### Distance to the site's neighbours and change in volume per atom in gallium-doped crystals that contain carbon

The distance to the site's neighbours and change in volume per atom shown here were calculated for 15 gallium-doped crystals that contain carbon with the unnamed plane-wave code at the PBE level.

| crystal | crystal structure | defect | mean distance to neighbours (Å) | change in volume (%) |
|---|---|---|---|---|
| Si5GeC4 | Imm2 | Ga-doped, cell of 30 atoms | 2.03 | 1.199 |
| SiGe2Sn3C6 | Cm | Ga-doped, cell of 36 atoms | 2.11 | 0.140 |
| MoSiC2 | P6_3mc | Ga-doped, cell of 32 atoms | 2.04 | 1.185 |
| Sc6In2CN | Fm-3m | Ga-doped, cell of 40 atoms | 3.15 | −0.663 |
| Si4GeC5 | P3m1 | Ga-doped, cell of 40 atoms | 2.01 | 0.989 |
| TaSiC2 | P3m1 | Ga-doped, cell of 48 atoms | 2.06 | 0.750 |
| Si3PbC4 | P3m1 | Ga-doped, cell of 32 atoms | 2.02 | −3.042 |
| V2Si3C5 | P3m1 | Ga-doped, cell of 40 atoms | 2.02 | 0.913 |
| HfSiC2 | P3m1 | Ga-doped, cell of 32 atoms | 2.09 | 1.149 |
| Si4SnC5 | P3m1 | Ga-doped, cell of 70 atoms | 2.00 | −1.019 |
| In2CS | R3m | Ga-doped, cell of 52 atoms | 1.97 | −0.838 |
| TiTaAlC | P-3m1 | Ga-doped, cell of 32 atoms | 2.97 | −0.117 |
| Si4GeC3 | P-43m | Ga-doped, cell of 64 atoms | 2.16 | 0.360 |
| HfNbAlC | P-3m1 | Ga-doped, cell of 32 atoms | 3.07 | −0.121 |
| Si3GeSnC3 | P3m1 | Ga-doped, cell of 32 atoms | 2.32 | −0.577 |

Compared crystal by crystal, distance to the site's neighbours and change in volume per atom follow no recognizable pattern. A mean distance to the site's neighbours of 2.08 Å holds for the 11 crystals that contain silicon. The rest average 2.79 Å. The largest distance to the site's neighbours belongs to Ga-doped Sc6In2CN with 3.15 Å, the smallest distance to the site's neighbours to Ga-doped In2CS with 1.97 Å. The distance to the site's neighbours hardly separates Ga-doped Si5GeC4 (2.03 Å) from Ga-doped Si4SnC5 (2.00 Å), while the change in volume per atom does, with 1.199 % against −1.019 %.